### A computational survey of volume per atom and density in crystals of space group P6_3/mmc that contain thallium

Using the unnamed code at the PBE level, we have calculated the volume per atom and density of 11 crystals of space group P6_3/mmc that contain thallium. The results are collected in the table below. The mean atomic mass listed in the table is obtained from the composition alone and not from the calculations.

\begin{tabular}{lrrr}
\hline
crystal & mean atomic mass (u) & volume per atom (Å³) & density (g/cm³) \\
\hline
TlCu3 & 99 & 15.22 & 10.77 \\
RbTaTl2 & 169 & 26.79 & 10.46 \\
AlTl3 & 160 & 28.47 & 9.33 \\
TlO3 & 63 & 11.73 & 8.93 \\
TlB & 108 & 20.23 & 8.83 \\
BaTl3B & 152 & 30.03 & 8.42 \\
BaTl2B & 139 & 28.20 & 8.20 \\
Ga2Tl & 115 & 23.92 & 7.96 \\
AlTlP & 87 & 21.61 & 6.72 \\
TlRuS3 & 80 & 22.27 & 5.99 \\
GaTlS3 & 74 & 22.23 & 5.53 \\
\hline
\end{tabular}

A larger volume per atom is, for the most part, accompanied by a higher mean atomic mass. One exception is TlRuS3 relative to TlB. The volume per atom is 22.27 Å³ for TlRuS3 and 20.23 Å³ for TlB, but the mean atomic mass of TlRuS3, 80 u, is lower than the 108 u of TlB.